# Density, formation energy, mean nearest-neighbour distance and band gap in a set of crystals that contain silver

Calculations with r2SCAN, performed in the unnamed code, provide the density, formation energy, mean nearest-neighbour distance and band gap of the 10 crystals that contain silver tabulated below.

\begin{tabular}{lrrrr}
\hline
crystal & density (g/cm³) & formation energy (eV/atom) & mean nearest-neighbour distance (Å) & band gap (eV) \\
\hline
Ag3Sn (Pmmn) & 9.754 & 0.02 & 2.95 & 0.00 \\
InAg5 (P-62m) & 10.088 & -0.04 & 2.93 & 0.00 \\
AgAu2 (I4/mmm) & 15.780 & -0.04 & 2.85 & 0.00 \\
AgPd (R-3m) & 11.155 & -0.08 & 2.82 & 0.00 \\
CuAg6Pd5Sn4 (Fmm2) & 10.429 & -0.18 & 2.80 & 0.00 \\
Cu3Ag6Pd3Sn4 (Cm) & 10.026 & -0.07 & 2.78 & 0.00 \\
Cu3Ag3Sn2 (Pmm2) & 9.414 & 0.11 & 2.76 & 0.00 \\
NiCuAgSn (P2\_1/m) & 9.620 & 0.05 & 2.59 & 0.00 \\
Ag2BiSbO4 (C2) & 7.376 & -0.86 & 2.06 & 1.35 \\
TaNbAg2O6 (R3) & 7.981 & -2.15 & 2.02 & 2.31 \\
\hline
\end{tabular}

Of all crystals listed, Ag3Sn shows the largest mean nearest-neighbour distance (2.95 Å). At the other end of the range stands TaNbAg2O6, with 2.02 Å. The density and the mean nearest-neighbour distance show a broad tendency to go together. Crystals with a higher density mostly also have a larger mean nearest-neighbour distance. A counterexample is provided by AgPd and Ag3Sn. The former has the higher density, 11.155 g/cm³ as opposed to 9.754 g/cm³, but the smaller mean nearest-neighbour distance, 2.82 Å as opposed to 2.95 Å.